## Calculated maximum zone-centre phonon frequency without LO shift, mean nearest-neighbour distance and formation energy of crystals of space group Imm2

The table below lists the maximum zone-centre phonon frequency without LO shift, mean nearest-neighbour distance and formation energy of 17 crystals of space group Imm2, calculated at the PET-MAD-S 1.6 level with UPET. Unlike the other columns, the mean atomic mass was obtained from the formula rather than from the calculations.

| crystal | mean atomic mass (u) | max. phonon at Γ, no LO shift (cm⁻¹) | mean nearest-neighbour distance (Å) | formation energy (eV/atom) |
|---|---|---|---|---|
| GePbC14 | 28 | 1206.7 | 1.59 | 1.203 |
| TiRuMo2N2 | 61 | 513.2 | 2.09 | -0.548 |
| AlIn2SbN2 | 68 | 626.8 | 2.17 | -0.132 |
| ZrTiNbN3 | 46 | 526.0 | 2.17 | -1.673 |
| Zn2BeS3 | 39 | 549.9 | 2.19 | -1.096 |
| Be4HgSe4S | 58 | 588.4 | 2.26 | -0.792 |
| Be4SnSe4S | 50 | 590.2 | 2.27 | -0.732 |
| Be3CdHgSe5 | 73 | 537.6 | 2.34 | -0.705 |
| Zn3Hg2SeS4 | 80 | 299.2 | 2.40 | -0.669 |
| KInCuS3 | 52 | 361.0 | 2.42 | -0.549 |
| Zn3Cd2TeSe4 | 86 | 219.4 | 2.54 | -0.758 |
| ZnCd4Se5 | 91 | 208.1 | 2.57 | -0.779 |
| RbLiGe2 | 59 | 351.8 | 2.70 | 0.105 |
| ZnCdHgTe3 | 127 | 173.7 | 2.75 | -0.453 |
| SrCaSn2Se6 | 84 | 211.8 | 2.76 | -1.007 |
| Li2Bi2Se3S | 88 | 207.1 | 2.81 | -0.812 |
| CsRbSnI5F | 110 | 509.2 | 2.92 | -1.462 |

Across the table, the mean nearest-neighbour distance generally runs opposite to the maximum zone-centre phonon frequency without LO shift: where the maximum zone-centre phonon frequency without LO shift is higher, the mean nearest-neighbour distance is usually smaller. Not all pairs follow the trend. For Be4SnSe4S, the maximum zone-centre phonon frequency without LO shift is higher than for TiRuMo2N2 (590.2 cm⁻¹ against 513.2 cm⁻¹), while the mean nearest-neighbour distance of Be4SnSe4S (2.27 Å) is larger than that of TiRuMo2N2 (2.09 Å). The highest maximum zone-centre phonon frequency without LO shift in the table is found for GePbC14, at 1206.7 cm⁻¹, and the lowest for ZnCdHgTe3, at 173.7 cm⁻¹.